# A comparison of distance to the site's neighbours and change in volume per atom across point defects in crystals that contain tellurium

The table below lists the distance to the site's neighbours and change in volume per atom of 13 point defects in crystals that contain tellurium, as calculated with PBE+D3(BJ) in VASP 6.6.1.

```
crystal      crystal structure                                                               defect  mean distance to neighbours (Å)  change in volume (%)
TiSnTe4                   P3m1                                           Sb-doped, cell of 24 atoms                             2.97                  2.69
ZrHf2Te2Se4               C2/m                                                               25% Sb                             2.91                 -0.88
Pt5Te4Se5S                  Cm                                                               20% Sb                             2.95                  5.96
GaInTeSe                 P-6m2                                                               25% Si                             2.56                 -0.37
MoTe2                   P2_1/m                                                             12.5% Sb                             2.74                 -1.58
Bi5SbTe5Se4               P3m1                                                                25% I                             3.21                  4.33
HfSiTe                  P4/nmm                                                             12.5% Zr                             2.84                 -0.80
WMo3TeS7                  P3m1                                           Sc-doped, cell of 36 atoms                             2.67                  0.74
HfPt2Te3Se3               P3m1                                           Sn-doped, cell of 36 atoms                             2.95                  0.72
Ga4TeSe3                  P3m1                                            P-doped, cell of 32 atoms                             2.34                 -1.82
Pt3Te4                    R-3m                                           Cl-doped, cell of 28 atoms                             2.69                 -0.49
TeSe                    P3_221  I-doped, +1.6% biaxial strain in the (0001) plane, cell of 24 atoms                             3.04                  1.54
Te                      P3_221                                            I-doped, cell of 27 atoms                             3.25                  0.83
```

In general, the change in volume per atom increases with the distance to the site's neighbours, although the correspondence is not strict. One departure concerns ZrHf2Te2Se4 with 25% Sb and Sc-doped WMo3TeS7. With a distance to the site's neighbours of 2.91 Å, ZrHf2Te2Se4 with 25% Sb exceeds Sc-doped WMo3TeS7 (2.67 Å), while its change in volume per atom, at -0.88 %, is smaller than that of Sc-doped WMo3TeS7, at 0.74 %. The comparison of I-doped Te with Pt5Te4Se5S with 20% Sb likewise departs from the trend. Here I-doped Te exhibits the larger distance to the site's neighbours (3.25 Å versus 2.95 Å), yet its change in volume per atom of 0.83 % is smaller than the 5.96 % found for Pt5Te4Se5S with 20% Sb. A similar distance to the site's neighbours does not guarantee a similar change in volume per atom: Sb-doped TiSnTe4 and Pt5Te4Se5S with 20% Sb, at 2.97 Å and 2.95 Å, have a change in volume per atom of 2.69 % and 5.96 % respectively. The distance to the site's neighbours ranges from 2.34 Å for P-doped Ga4TeSe3 to 3.25 Å for I-doped Te.